# Crystals of three elements: formation energy, effective hole mass, mean nearest-neighbour distance and effective electron mass

Calculations with vdW-DF-cx, carried out in SIESTA, yielded the formation energy, effective hole mass, mean nearest-neighbour distance and effective electron mass of the 7 crystals of three elements shown in the table.

| crystal | formation energy (eV/atom) | hole mass (mₑ) | mean nearest-neighbour distance (Å) | electron mass (mₑ) |
|---|---|---|---|---|
| Ti2GeO6 (C222) | -2.6836 | 2.232 | 1.780 | 3.01 |
| Na3LiH4 (Pm-3m) | -0.3131 | 1.051 | 2.361 | 0.63 |
| Cu2CN2 (I4/mmm) | 0.3519 | 0.806 | 1.601 | 0.61 |
| MoTeSe (P6_3mc) | -0.4143 | 1.105 | 2.623 | 0.55 |
| PtSnS4 (P2/m) | -0.5576 | 0.438 | 2.442 | 0.48 |
| SiGeO4 (Cmmm) | -2.2135 | 1.272 | 1.822 | 0.32 |
| ZnCdAs4 (F222) | -0.0174 | 0.221 | 2.545 | 0.07 |

The formation energy ranges from -2.6836 eV/atom for Ti2GeO6 to 0.3519 eV/atom for Cu2CN2. A general tendency is observed for the formation energy to fall as the effective hole mass rises. The tendency is not followed by Na3LiH4 and PtSnS4. Although the effective hole mass of Na3LiH4 is larger (1.051 mₑ against 0.438 mₑ), its formation energy is higher than that of PtSnS4 (-0.3131 eV/atom against -0.5576 eV/atom).